### Crystals that contain antimony: computed minimum direct gaps

Calculations with WC in Elk were carried out for 9 crystals that contain antimony, and the resulting minimum direct gaps are collected in the table. Prior to these calculations, the geometries were relaxed using another method, PBE. The mean atomic mass in the table is not a result of the calculations but follows directly from the formula.

| crystal | structure | mean atomic mass (u) | minimum direct gap (eV) |
|---|---|---|---|
| GaAlSb2 | P-4m2 | 85 | 0.259 |
| Al2SbAs | R3m | 63 | 0.296 |
| Al3SbAsP | P3m1 | 51 | 0.519 |
| AlSb | wurtzite | 74 | 0.884 |
| LuNiSb | half-Heusler | 118 | 1.095 |
| ScNiSb | half-Heusler | 75 | 1.238 |
| K2Ca2SbAs | P4mm | 59 | 1.370 |
| BiSbO4 | Cmmm | 66 | 1.760 |
| BSb | zinc blende | 66 | 2.398 |

In this set of crystals, minimum direct gap and mean atomic mass do not appear to be related in any clear way. Of the crystals listed, 4 contain aluminium. Their mean minimum direct gap is 0.489 eV, against 1.572 eV for the remainder. Of all entries, BSb has the largest minimum direct gap, at 2.398 eV, while GaAlSb2 has the smallest minimum direct gap, at 0.259 eV.